For this exercise we calculated the densities of states near the Fermi level of 14 crystals of space group R-3m with PBE, using FLEUR MaX-R8.1, and collected the results in the table. We did not relax the structures again, since they had already been relaxed with PBEsol. No calculation is behind the mean atomic mass. The formula of each crystal determines it.

| crystal | DOS within 0.2 eV of the Fermi level (states/eV per atom) | mean atomic mass (u) |
|---|---|---|
| La4Se3 | 0.97 | 113.2 |
| W2Mo3 | 0.78 | 131.1 |
| ZrCoN2 | 0.60 | 44.5 |
| W4C3 | 0.51 | 110.2 |
| TaMo4 | 0.47 | 113.0 |
| Sr2TlCdHg4 | 0.44 | 161.8 |
| ZrW3C4 | 0.41 | 86.3 |
| HfTi3N4 | 0.39 | 47.3 |
| Ta4VC5 | 0.38 | 83.5 |
| WB2 | 0.30 | 68.5 |
| Ca2N | 0.30 | 31.4 |
| AgAu | 0.27 | 152.4 |
| CaZrPd4Bi2 | 0.25 | 121.9 |
| Hf4WC5 | 0.20 | 95.8 |

Of the crystals in the table, La4Se3 has the highest density of states near the Fermi level, 0.97 states/eV per atom, and Hf4WC5 has the lowest, 0.20 states/eV per atom. We looked for a link between the mean atomic mass and the density of states near the Fermi level in this table and found none that is clear. Although La4Se3 and TaMo4 agree closely in mean atomic mass (113.2 u and 113.0 u), the density of states near the Fermi level of La4Se3 is 0.97 states/eV per atom and that of TaMo4 is 0.47 states/eV per atom.